# Crystals that contain scandium compared by density and mean nearest-neighbour distance

For 18 crystals that contain scandium, we calculated the density and mean nearest-neighbour distance with PET-OMat-S, using UPET 0.3.1, and collect the results here. The mean atomic mass column is taken from the formulas rather than computed.

| crystal | structure | density (g/cm³) | mean atomic mass (u) | mean nearest-neighbour distance (Å) |
|---|---|---|---|---|
| ScAlO3 | Pnma | 4.173 | 24.0 | 1.9418 |
| LaSc3B4O12 | R32 | 3.707 | 25.5 | 1.5451 |
| ScNb2AlO8 | C222 | 4.185 | 32.1 | 1.9716 |
| Sc3Ga2N5 | Immm | 5.261 | 34.4 | 2.1736 |
| Sc4GaInN6 | Cm | 4.582 | 37.4 | 2.0908 |
| Sc3InN4 | C2/m | 5.334 | 38.2 | 2.2464 |
| Y2Sc5InN8 | Cmmm | 5.196 | 39.3 | 2.2897 |
| La2ScFeO6 | P-6m2 | 5.282 | 47.5 | 2.1013 |
| YScInN3 | I4mm | 6.100 | 48.5 | 2.2810 |
| La2ScInO6 | P4/mmm | 6.312 | 53.4 | 2.2164 |
| Sc2Ta2Al3GaSi4 | C2 | 5.986 | 59.6 | 2.6712 |
| ScBiO3 | R3c | 7.133 | 60.4 | 2.1227 |
| Mg3ScAg4 | Im-3m | 5.912 | 68.7 | 2.9262 |
| ScAlAg2 | Heusler | 6.637 | 71.9 | 2.8592 |
| Sc3V3Tl2C2 | P-4m2 | 7.399 | 72.0 | 2.3075 |
| ScZnPd | Cmcm | 6.859 | 72.3 | 2.7126 |
| ScCoSn | Fmmm | 6.828 | 74.2 | 2.6808 |
| LuSc | WC type | 6.750 | 110.0 | 3.3178 |

Of all entries, Sc3V3Tl2C2 has the highest density, at 7.399 g/cm³, and LaSc3B4O12 the lowest, at 3.707 g/cm³. Looking across the table, density and mean atomic mass mostly move together, a higher density usually meaning a higher mean atomic mass. Despite a density of 6.312 g/cm³, higher than the 5.912 g/cm³ of Mg3ScAg4, La2ScInO6 has a mean atomic mass of 53.4 u, which is lower than the 68.7 u of Mg3ScAg4. For Mg3ScAg4 the heavier atoms are outweighed by a larger volume per atom, 19.288 Å³ against 14.037 Å³ for La2ScInO6, so Mg3ScAg4 ends up the less dense of the two. With almost equal densities, 6.637 g/cm³ for ScAlAg2 and 6.750 g/cm³ for LuSc, the two still differ clearly in mean atomic mass: 71.9 u against 110.0 u.